For 9 single layers, the mean nearest-neighbour distance, net spin moment per atom and work function were calculated with LDA in SIESTA, and the results are collected below.

```
crystal   mean nearest-neighbour distance (Å)  net moment per atom (μB)  work function (eV)
VSnS4                                  2.3855                     0.035                 5.9
HfVS4                                  2.3881                     0.109                 5.9
IrMoSe4                                2.5257                     0.143                 4.6
CoC2S2N2                               1.4161                     0.143                 4.6
TiVTe4                                 2.7010                     0.197                 5.0
NiC2S2N2                               1.4218                     0.254                 5.1
NiSe                                   2.3457                     0.303                 5.2
MnS                                    2.2076                     0.496                 4.9
CoBr2                                  2.5021                     0.956                 5.7
```

The largest net spin moment per atom belongs to CoBr2 (0.956 μB) and the smallest to VSnS4 (0.035 μB). Sorting the crystals by net spin moment per atom leaves their work function without any recognisable pattern. The 3 crystals that contain vanadium have a mean net spin moment per atom of 0.114 μB, against 0.383 μB for the others.